Crystals of space group P6_3/mmc: elastic constant C13, formation energy and elastic constant C44

Listed here are 9 crystals of space group P6_3/mmc together with their elastic constant C13, formation energy and elastic constant C44, each obtained from a MACE-MPA-0 calculation in MACE.

```
crystal   C13 (GPa)  formation energy (eV/atom)  C44 (GPa)
Mn2W            169                      -0.145       89.7
NbPt3           175                      -0.663       79.7
BaAl2P2          42                      -0.658       47.7
Lu2In3Co         48                      -0.230       43.5
ScZnTl           40                      -0.219       41.6
MgNb2            67                       0.340       26.6
GdScIn           22                      -0.348       25.9
LuMg2            28                       0.029       18.8
RbGaTe2          15                      -0.496       15.3
```

No crystal here exceeds MgNb2 in formation energy, and none falls below NbPt3, whose value of -0.663 eV/atom compares with 0.340 eV/atom for MgNb2. No consistent pattern links the formation energy to the elastic constant C44 among these crystals.